### Poisson's ratio, band gap and estimated Vickers hardness in a set of crystals of space group Imm2 that contain phosphorus

The table lists 13 crystals of space group Imm2 that contain phosphorus. For each, it gives the Poisson's ratio, band gap and estimated Vickers hardness. All values were calculated with PBE in VASP.

```
crystal     Poisson's ratio  band gap (eV)  estimated Vickers hardness (GPa)
Al3SbAsP              0.258          1.121                                 6
Al5SbAs3P             0.256          1.102                                 6
Ga2InAsP2             0.245          0.468                                 6
Al5As4P               0.255          1.452                                 6
AlGaInP3              0.258          1.358                                 6
Al3As2P               0.256          1.467                                 6
Al4GaAs2P3            0.252          1.444                                 7
Al2GaAsP2             0.249          1.482                                 7
Al2Ga3AsP4            0.241          1.407                                 7
AlGa4P5               0.234          1.627                                 8
Al2BAs2P              0.237          0.562                                 8
Al3PN2                0.255          0.000                                12
B3SbP2                0.145          0.559                                19
```

Among these crystals, AlGa4P5 has the largest band gap. Al3PN2 has the smallest one. There is no clear trend between the band gap and the estimated Vickers hardness. High and low values are mixed. Compare Al2BAs2P with B3SbP2. The band gap is almost equal, 0.562 eV against 0.559 eV. The estimated Vickers hardness is not: 8 GPa against 19 GPa. With PBE, calculated band gaps tend to fall below measured values.